For 11 crystals of space group R3m that contain oxygen, the elastic constant C13, elastic constant C33 and elastic constant C12 were obtained from MACE-MPA-0 calculations carried out in MACE, and the results are compiled below.

<table>
<tr><th>crystal</th><th>C13 (GPa)</th><th>C33 (GPa)</th><th>C12 (GPa)</th></tr>
<tr><td>SrSnO2</td><td>37.8</td><td>64.93</td><td>75.6</td></tr>
<tr><td>BaZrO2</td><td>38.1</td><td>117.22</td><td>79.2</td></tr>
<tr><td>ZrTiSnPbO6</td><td>54.5</td><td>172.08</td><td>100.6</td></tr>
<tr><td>Mg3GaInO6</td><td>88.1</td><td>212.72</td><td>105.4</td></tr>
<tr><td>YCuSeO</td><td>38.2</td><td>78.04</td><td>108.4</td></tr>
<tr><td>MgCuO2</td><td>76.5</td><td>177.72</td><td>109.4</td></tr>
<tr><td>InFeNiO4</td><td>105.1</td><td>214.89</td><td>116.9</td></tr>
<tr><td>MgCo4O5</td><td>96.3</td><td>223.96</td><td>117.8</td></tr>
<tr><td>MgIr4O8</td><td>85.1</td><td>147.38</td><td>122.2</td></tr>
<tr><td>HfTiPb2O6</td><td>64.3</td><td>197.50</td><td>177.7</td></tr>
<tr><td>Na2Li2SO</td><td>24.3</td><td>70.56</td><td>433.6</td></tr>
</table>

As a general tendency, crystals whose elastic constant C33 is higher also have a higher elastic constant C13. An exception is provided by HfTiPb2O6 and MgIr4O8: HfTiPb2O6 has the higher elastic constant C33 (197.50 GPa against 147.38 GPa), yet its elastic constant C13 is lower (64.3 GPa against 85.1 GPa). Averaged over the 4 crystals that contain magnesium, the elastic constant C33 amounts to 190.44 GPa. The average over the rest of the table is 130.75 GPa.